**Films that contain aluminium: minimum direct gap, ionisation energy and electron affinity**

The table lists the minimum direct gap, ionisation energy and electron affinity of 11 films that contain aluminium. All values were calculated with PBE0@PBE in GPAW 26.7.0. A separate relaxation with PBEsol gave the crystal structures used here.

```
crystal             crystal structure                     film  minimum direct gap (eV)  ionisation energy (eV)  electron affinity (eV)
Al2GaIn3As3P3(010)                 Cm                    6.1 Å                      2.0                    5.93                     4.2
AlInAs2(11-20)                    R3m                   10.4 Å                      2.4                    5.81                     3.8
AlTlAsP(11-20)                   P3m1                    8.2 Å                      2.4                    6.02                     3.6
AlInAsP(010)                       Pm                   18.4 Å                      2.6                    5.93                     3.7
AlAs(110)                           –  14 Å, As at the surface                      2.7                    6.13                     4.0
AlN(110)                    rock salt                    5.7 Å                      2.8                    5.92                     3.2
GaAlN2(11-20)                     R3m                    9.4 Å                      4.2                    6.99                     3.0
GaAl3N4(11-20)                   P3m1                    6.3 Å                      4.5                    7.11                     2.6
AlInO3(100)                      C2/m                    6.3 Å                      5.0                    8.32                     3.4
LiAlO2(001)                  P4_12_12                   14.1 Å                      6.4                    8.06                     1.7
TaAlO4(010)                      Pbcn                    5.6 Å                      7.1                    9.16                     2.1
```

In this table, the minimum direct gap of TaAlO4(010) is the largest, at 7.1 eV. That of Al2GaIn3As3P3(010) is the smallest, at 2.0 eV. The electron affinity tends to fall as the minimum direct gap rises. When the minimum direct gap is larger, the electron affinity is mostly smaller. AlAs(110) and AlTlAsP(11-20) break the pattern. The minimum direct gap is 2.7 eV for AlAs(110) and 2.4 eV for AlTlAsP(11-20). The electron affinity is 4.0 eV for AlAs(110) and 3.6 eV for AlTlAsP(11-20), so that of AlAs(110) is larger. AlInO3(100) and GaAlN2(11-20) are another exception. AlInO3(100) has the larger minimum direct gap, with 5.0 eV against 4.2 eV. Yet its electron affinity is larger than that of GaAlN2(11-20), with 3.4 eV against 3.0 eV.